Computed mean nearest-neighbour distance and density for crystals that contain rhenium

For 10 crystals that contain rhenium, the mean nearest-neighbour distance and density have been calculated with PET-MAD-S 1.6, using UPET 0.3.1. The results are collected in the table below. Unlike the other columns, the mean atomic mass was not calculated but derived from the formula.

```
crystal,structure,mean nearest-neighbour distance (Å),density (g/cm³),mean atomic mass (u)
ReMoO6,P42_12,1.8263,5.9,47
ReMoO6,P4/nmm,1.8304,5.9,47
Re2N3F3,C2,1.8440,7.7,59
ReW2O9,P-3m1,1.8726,7.2,58
ReB2,P6_3/mmc,1.9587,12.6,69
ReTeS,F-43m,2.4878,9.0,115
ReW7,P-4m2,2.5889,19.1,184
CrRe2,P-3m1,2.6006,17.0,141
TaVRe,Imma,2.6792,14.8,139
ReTe2,Pa-3,2.6942,10.6,147
```

Crystals with a larger mean nearest-neighbour distance tend to have a higher mean atomic mass as well, although the relation is not strict. This does not hold for TaVRe and ReW7. The mean nearest-neighbour distance is 2.6792 Å for TaVRe and 2.5889 Å for ReW7, while the mean atomic mass is 139 u and 184 u, so the mean atomic mass of TaVRe is lower. The largest mean nearest-neighbour distance in the table belongs to ReTe2 (2.6942 Å), the smallest to ReMoO6 (P42_12) (1.8263 Å).